Calculated effective hole mass and effective electron mass for crystals of three elements

Calculations with r2SCAN+D3(BJ) in VASP 6.6.1 gave effective hole mass and effective electron mass for 15 crystals of three elements, as tabulated below.

| crystal | structure | hole mass (mₑ) | electron mass (mₑ) |
|---|---|---|---|
| B6PN5 | P-6m2 | 0.1 | 0.086 |
| CsPbI3 | cubic perovskite | 0.1 | 0.174 |
| Bi2Te2S | R-3m | 0.2 | 0.108 |
| Ba2AuP | Heusler | 0.3 | 0.171 |
| BiSbSe3 | Cm | 0.3 | 0.146 |
| In2SeS | Pm | 0.3 | 0.147 |
| AlIn2Se3 | P1 | 0.3 | 0.163 |
| Ga4Se3S | Cm | 0.4 | 0.225 |
| Al2TeSe | R3m | 0.4 | 0.439 |
| Sr4Se3S | Pm-3m | 0.5 | 0.391 |
| GaInS3 | Cmc2_1 | 0.8 | 0.244 |
| Hg2ICl | I4mm | 0.8 | 0.338 |
| Mg3H4O5 | P-3m1 | 1.3 | 0.451 |
| La2Te2S | R-3m | 1.4 | 0.581 |
| ScBN2 | R3 | 2.2 | 0.455 |

In most pairs of crystals, the one with the larger effective hole mass also has the larger effective electron mass. The tendency does not hold for BiSbSe3 and CsPbI3. With effective hole mass values of 0.3 mₑ and 0.1 mₑ, the effective electron mass of BiSbSe3 is smaller: 0.146 mₑ against 0.174 mₑ.